### Table of outward shift of the neighbours and density of states near the Fermi level for point defects in crystals that contain nitrogen

We calculated the outward shift of the neighbours and density of states near the Fermi level of 7 point defects in crystals that contain nitrogen with r2SCAN in VASP 6.6.1. The results are collected in the table below.

```
crystal    crystal structure                                      defect  mean outward shift of neighbours (Å)  DOS within 0.4 eV of the Fermi level (states/eV per atom)
SrN2                  I4/mmm                Sr vacancy, cell of 23 atoms                                 0.047                                                      0.507
TaVN                  P4/nmm          V-on-Ta antisite, cell of 24 atoms                                -0.015                                                      0.492
WN                   WC type                 W vacancy, cell of 35 atoms                                 0.051                                                      0.415
Ta6C2N                  P312   C vacancy (site 1 of 2), cell of 26 atoms                                -0.007                                                      0.407
ZrHfN2                 P-6m2                 N vacancy, cell of 35 atoms                                 0.028                                                      0.266
ZrHf3C2N2               P4mm  Hf vacancy (site 3 of 3), cell of 31 atoms                                 0.124                                                      0.161
Al3SbPN                   Cm                 P vacancy, cell of 35 atoms                                -0.204                                                      0.148
```

Among these crystals, the outward shift of the neighbours ranges from -0.204 Å for the P vacancy in Al3SbPN to 0.124 Å for the Hf vacancy in ZrHf3C2N2. There is no clear trend linking the outward shift of the neighbours to the density of states near the Fermi level in this set of crystals.